For 9 crystals of space group P4/mmm, we calculated the maximum atomic spin moments with PBE, using VASP. The results are collected in the table below. All structures were first relaxed with PBEsol and then used as they were. No calculation was needed for the mean atomic mass, which is given by the formula.

```
crystal     max. spin moment of an atom (μB)  mean atomic mass (u)
Al2CoCu                                  0.5                  44.1
Fe2Mo2N                                  0.6                  63.5
Ce2AlRuO6                                0.8                  50.4
Ru2SnPb3O9                               1.3                  72.4
Co4Ni4CN                                 2.0                  49.7
Mn2ZnAl                                  2.5                  50.6
Fe4Co3Pt                                 2.8                  74.4
FeNi2Pt                                  3.0                  92.1
Ba2CrHgS4                                3.2                  81.9
```

As a rule, the maximum atomic spin moment tends to be larger where the mean atomic mass is higher. Against the tendency, the maximum atomic spin moment of Fe2Mo2N is smaller than that of Co4Ni4CN (0.6 μB against 2.0 μB), even though Fe2Mo2N has the higher mean atomic mass (63.5 u against 49.7 u). The tendency also fails for Ru2SnPb3O9 and Mn2ZnAl. Although the mean atomic mass of Ru2SnPb3O9 (72.4 u) is higher than that of Mn2ZnAl (50.6 u), the maximum atomic spin moment of Ru2SnPb3O9 (1.3 μB) is smaller than that of Mn2ZnAl (2.5 μB). With 50.4 u and 49.7 u, Ce2AlRuO6 and Co4Ni4CN are nearly equal in mean atomic mass, yet the maximum atomic spin moment is 0.8 μB for Ce2AlRuO6 and 2.0 μB for Co4Ni4CN. The maximum atomic spin moment ranges from 0.5 μB for Al2CoCu to 3.2 μB for Ba2CrHgS4.